**Calculated ionisation energy and band gap of films with (110) faces**

The table lists the ionisation energy and band gap of 9 films with (110) faces, calculated with PBEsol in VASP 6.6.1.

| crystal | crystal structure | film | ionisation energy (eV) | band gap (eV) |
|---|---|---|---|---|
| Cd5S3O2(110) | – | 10 Å, O at the surface | 5.44 | 0.72 |
| MgTe(110) | rock salt | 8.4 Å | 4.83 | 0.87 |
| Li2S(110) | antifluorite | 8.0 Å | 5.37 | 3.57 |
| SiC(110) | zinc blende | 7.7 Å, H-capped | 5.11 | 1.93 |
| Mg2P2O7(110) | C2/m | 15.0 Å | 7.36 | 5.00 |
| Mg2SeS(110) | P4/mmm | 8.0 Å | 5.51 | 2.28 |
| CuI(110) | zinc blende | 10.5 Å | 4.68 | 1.56 |
| AlGaInSb2P(110) | C222_1 | 11.5 Å | 4.43 | 0.71 |
| SiS2(110) | I-42d | 11.4 Å | 6.72 | 2.40 |

Crystals with a higher ionisation energy tend to have a larger band gap as well. An exception is Cd5S3O2(110): its ionisation energy is higher than that of SiC(110) (5.44 eV against 5.11 eV), yet its band gap is smaller (0.72 eV against 1.93 eV). Mg2SeS(110) likewise departs from the trend. With a higher ionisation energy than Li2S(110) (5.51 eV against 5.37 eV), it has a band gap that is smaller, 2.28 eV against 3.57 eV. Nearly equal in ionisation energy (5.44 eV and 5.37 eV), Cd5S3O2(110) and Li2S(110) differ clearly in band gap (0.72 eV and 3.57 eV). In the table, the highest ionisation energy belongs to Mg2P2O7(110) (7.36 eV) and the lowest ionisation energy to AlGaInSb2P(110) (4.43 eV).